# A table of effective electron mass, band gap and effective hole mass for single layers

Here are the effective electron mass, band gap and effective hole mass I calculated for 6 single layers, using revPBE+D3(BJ) as implemented in CP2K 2026.2.

| crystal | electron mass (mₑ) | band gap (eV) | hole mass (mₑ) |
|---|---|---|---|
| BN | 0.89 | 4.7 | 0.646 |
| AlN | 0.48 | 3.1 | 1.487 |
| PbO | 0.36 | 2.6 | 1.243 |
| GaN | 0.23 | 2.2 | 1.244 |
| SnS2 | 0.38 | 1.6 | 0.444 |
| GeSnSe2S2 | 0.31 | 0.4 | 0.321 |

The band gap follows the effective electron mass fairly well, in the sense that crystals whose effective electron mass is larger mostly have a larger band gap too. An example that does not follow the pattern is SnS2, whose effective electron mass of 0.38 mₑ exceeds the 0.36 mₑ of PbO, while the band gap of SnS2 (1.6 eV) is smaller than that of PbO (2.6 eV). If you separate out the 3 crystals that contain nitrogen, their mean band gap is 3.3 eV, against 1.5 eV for the remaining ones. Of all the crystals in the table, BN has the largest band gap, at 4.7 eV, while GeSnSe2S2 has the smallest, at 0.4 eV.